Calculated maximum atomic spin moment and density of crystals that contain molybdenum

Calculations with PBEsol in Quantum ESPRESSO 7.5 give the maximum atomic spin moment and density of the 6 crystals that contain molybdenum shown in the table. The mean atomic mass follows directly from the composition and is not a result of the calculations.

<table>
<tr><th>crystal</th><th>structure</th><th>mean atomic mass (u)</th><th>max. spin moment of an atom (μB)</th><th>density (g/cm³)</th></tr>
<tr><td>NbCo10Mo</td><td>R-3</td><td>64.85</td><td>1.261</td><td>9.648</td></tr>
<tr><td>AlCu2Mo</td><td>F-43m</td><td>62.51</td><td>0.695</td><td>7.869</td></tr>
<tr><td>CoMo3</td><td>Pm-3n</td><td>86.70</td><td>1.042</td><td>10.244</td></tr>
<tr><td>CrMoN2</td><td>P-6m2</td><td>43.99</td><td>0.873</td><td>8.162</td></tr>
<tr><td>K2MoCl6</td><td>Fm-3m</td><td>42.98</td><td>1.274</td><td>2.792</td></tr>
<tr><td>Sr2NiMoO6</td><td>Fm-3m</td><td>42.59</td><td>1.573</td><td>5.951</td></tr>
</table>

The highest density, 10.244 g/cm³, belongs to CoMo3, the lowest, 2.792 g/cm³, to K2MoCl6. Crystals with a higher density generally have a higher mean atomic mass.

CrMoN2 departs from this: its density is higher than that of AlCu2Mo (8.162 g/cm³ against 7.869 g/cm³), yet its mean atomic mass is lower (43.99 u against 62.51 u). Although the atoms of AlCu2Mo are heavier than those of CrMoN2, each occupies 13.19 Å³ against 8.95 Å³, which makes AlCu2Mo the less dense crystal.